### Films with (110) faces that contain molybdenum and their calculated mean nearest-neighbour distance, density of states near the Fermi level, surface energy and work function

For this numerical experiment the mean nearest-neighbour distance, density of states near the Fermi level, surface energy and work function of 8 films with (110) faces that contain molybdenum were calculated with r2SCAN, using the unnamed code, and the results are collected in the following table.

```
crystal        crystal structure    film  mean nearest-neighbour distance (Å)  DOS within 0.2 eV of the Fermi level (states/eV per atom)  surface energy (J/m²)  work function (eV)
TaMoN(110)                P4/nmm   8.7 Å                                2.148                                                        0.4                  2.566               3.748
Nb2Mo3(110)                 C2/m  12.7 Å                                2.678                                                        0.7                  3.067               3.995
TiNb2Mo3(110)             P4/mmm   9.0 Å                                2.681                                                        1.0                  2.507               4.522
Mo(110)                      bcc  19.9 Å                                2.691                                                        0.7                  2.999               4.578
TaNb4Mo5(110)             P4/mmm   6.8 Å                                2.744                                                        1.1                  2.882               4.626
Ta3WMo2(110)              P4/mmm   9.0 Å                                2.729                                                        0.8                  2.945               4.725
MoAs2(110)                  C2/m   6.1 Å                                2.534                                                        0.7                  1.129               4.802
CoMo2S4(110)                C2/m   9.2 Å                                2.288                                                        0.6                  1.040               4.902
```

Crystals with a larger mean nearest-neighbour distance tend to have a higher density of states near the Fermi level as well, although the trend is not strict. Not all crystals follow the trend, as Mo(110) and TiNb2Mo3(110) show. The mean nearest-neighbour distance is larger for Mo(110) (2.691 Å versus 2.681 Å), but the density of states near the Fermi level of Mo(110), 0.7 states/eV per atom, is lower than that of TiNb2Mo3(110), 1.0 states/eV per atom. The 3 crystals that contain niobium have a mean density of states near the Fermi level of 0.9 states/eV per atom, while the remaining crystals average 0.6 states/eV per atom.